## A table of films with (001) faces and their surface energy, mean nearest-neighbour distance and work function

The table lists 8 films with (001) faces. For each one it gives the surface energy, mean nearest-neighbour distance and work function. All values were calculated with PBE in VASP.

```
crystal     crystal structure    film  surface energy (J/m²)  mean nearest-neighbour distance (Å)  work function (eV)
TaSi2(001)               Fddd  10.8 Å                  2.224                                2.575                 4.3
Cu(001)                   fcc   7.2 Å                  1.449                                2.535                 4.5
LaTe(001)           rock salt   9.7 Å                  0.363                                3.151                 2.7
Fe2Ni(001)             I4/mmm  16.7 Å                  2.487                                2.489                 4.6
Al4Cu(001)               C2/m  17.8 Å                  0.955                                2.652                 4.2
LuBi(001)           rock salt  15.6 Å                  0.480                                3.067                 4.0
Pt(001)                   fcc   6.0 Å                  1.849                                2.764                 5.7
TiAl2(001)           I4_1/amd   6.1 Å                  1.576                                2.745                 4.2
```

There is a clear trend. A higher surface energy tends to come with a smaller mean nearest-neighbour distance. A few crystals may break it. The tendency does not hold for Pt(001) and Cu(001). With 1.849 J/m² against 1.449 J/m², Pt(001) has the higher surface energy, but with 2.764 Å against 2.535 Å, its mean nearest-neighbour distance is larger. The mean nearest-neighbour distance ranges from 2.489 Å for Fe2Ni(001) up to 3.151 Å for LaTe(001).